For 15 crystals that contain silver, the densities of states near the Fermi level were calculated with LDA using GPAW 26.7.0, and the results are collected below. Before the property calculations, each structure was relaxed with PBE. The mean atomic mass was obtained from the formula of each crystal, not calculated.

\begin{tabular}{lrrr}
\hline
crystal & structure & DOS within 0.2 eV of the Fermi level (states/eV per atom) & mean atomic mass (u) \\
\hline
Al5Cu4Ag & C2/m & 0.222 & 49.7 \\
InAgSO & P3m1 & 0.418 & 67.7 \\
NiCu4Ag & Cm & 0.416 & 70.1 \\
Mg2ZnAg3 & R-3m & 0.361 & 72.9 \\
LiAg2Ge & Heusler & 0.254 & 73.8 \\
InAgSeO & P3m1 & 0.480 & 79.4 \\
Ni4CuAgSn2 & R-3m & 0.556 & 80.5 \\
InAgTeO & P3m1 & 0.444 & 91.6 \\
Ni3Ag2PdSn2 & Pm & 0.600 & 92.0 \\
Cu4AgPt & Cm & 0.323 & 92.9 \\
AlCo2Ag2Bi & P3m1 & 1.179 & 94.9 \\
InAg3 & Cu3Au type & 0.311 & 109.6 \\
GaAg3Au3Sb & R3m & 0.278 & 138.3 \\
InAgAu3 & P3m1 & 0.327 & 162.7 \\
AgPb3 & Cu3Au type & 0.584 & 182.4 \\
\hline
\end{tabular}

Of all entries, AlCo2Ag2Bi has the highest density of states near the Fermi level, at 1.179 states/eV per atom, and Al5Cu4Ag the lowest density of states near the Fermi level, at 0.222 states/eV per atom. Within these crystals, the mean atomic mass gives little guide to the density of states near the Fermi level. The series InAgSO 0.418 states/eV per atom, InAgSeO 0.480 states/eV per atom, InAgTeO 0.444 states/eV per atom shows no steady trend in density of states near the Fermi level as the element moves down its group.